The table below lists the density, maximum zone-centre phonon frequency without LO shift and minimum optical phonon frequency of 10 crystals that contain oxygen, calculated with MACE-MPA-0 in MACE 0.3.16.

| crystal | structure | density (g/cm³) | max. phonon at Γ, no LO shift (cm⁻¹) | min. optical phonon at Γ (cm⁻¹) |
|---|---|---|---|---|
| Li2LaNdO4 | I-4m2 | 4.83 | 442.74 | −209 |
| Ca2Cd2SO3 | P4/mmm | 4.90 | 471.26 | −109 |
| LuScAl2O6 | R3 | 5.78 | 673.09 | 162 |
| Zr2AuAsO6 | P4/mmm | 6.67 | 697.63 | −296 |
| Sr2NbBiO6 | Pmm2 | 5.43 | 700.66 | −69 |
| ZnAl3GaCdO8 | R3m | 5.13 | 759.77 | 145 |
| Sr2MgOsO6 | Fm-3m | 6.35 | 774.19 | −102 |
| Sr2HfTiO6 | I4/m | 6.32 | 795.31 | −40 |
| SrNdTaZnO6 | F-43m | 7.31 | 838.32 | −257 |
| SrCa3Nb2O9 | P-3m1 | 3.78 | 853.37 | −232 |

SrNdTaZnO6 tops the table for density with 7.31 g/cm³, while SrCa3Nb2O9 comes last with 3.78 g/cm³. Within this set, knowing the maximum zone-centre phonon frequency without LO shift of a crystal says little about its density. A near-identical maximum zone-centre phonon frequency without LO shift, 838.32 cm⁻¹ for SrNdTaZnO6 and 853.37 cm⁻¹ for SrCa3Nb2O9, does not bring a similar density. The values are 7.31 g/cm³ and 3.78 g/cm³.

By convention, imaginary phonon frequencies are reported here with a minus sign. Their presence shows that the structure, as it stands, is not stable. The calculations cannot confirm that all of these crystals can be made. Some have so far been described only on paper.